## Minimum direct gap, ionisation energy and surface energy across films with (100) faces

Here are 13 films with (100) faces, each with its minimum direct gap, ionisation energy and surface energy. The numbers come from calculations with PBEsol, run in VASP.

| crystal | crystal structure | film | minimum direct gap (eV) | ionisation energy (eV) | surface energy (J/m²) |
|---|---|---|---|---|---|
| RbO(100) | Immm | 12.5 Å | 1.018 | 1.962 | 0.4 |
| BaCdSbF(100) | P4/nmm | 4.6 Å | 0.651 | 3.571 | 0.5 |
| Sr2ZnAsP(100) | Cmc2_1 | 6.3 Å | 0.266 | 3.598 | 1.0 |
| BaScIO2(100) | Cmcm | 9.1 Å | 0.295 | 4.340 | 1.2 |
| Ga2In3P5(100) | C2 | 13.5 Å | 1.200 | 4.694 | 1.1 |
| AlIn2Sb2As(100) | Imm2 | 8.8 Å | 0.923 | 4.736 | 0.5 |
| Zn2GeSnAs4(100) | I-4 | 14.4 Å | 0.525 | 5.007 | 0.8 |
| Al2InAs3(100) | I-4m2 | 8.2 Å | 1.382 | 5.167 | 0.7 |
| Si3GeC2(100) | C2 | 14.9 Å | 0.194 | 5.171 | 1.5 |
| CdHgS2(100) | Pca2_1 | 3.6 Å | 1.417 | 5.550 | 0.2 |
| Ga2SeS(100) | Pmn2_1 | 7.5 Å | 1.343 | 5.718 | 0.5 |
| PbBr2(100) | rutile | 14.1 Å | 2.795 | 6.550 | 0.1 |
| TiO2(100) | P4_2/mnm | 13.8 Å | 2.155 | 7.600 | 0.8 |

At the top of the surface energy scale sits Si3GeC2(100), with 1.5 J/m². At the bottom sits PbBr2(100), with 0.1 J/m². As a rule, the surface energy is lower where the minimum direct gap is larger. TiO2(100) and RbO(100) go against this tendency. TiO2(100) has the larger minimum direct gap, 2.155 eV against 1.018 eV. Yet its surface energy is higher, 0.8 J/m² against 0.4 J/m².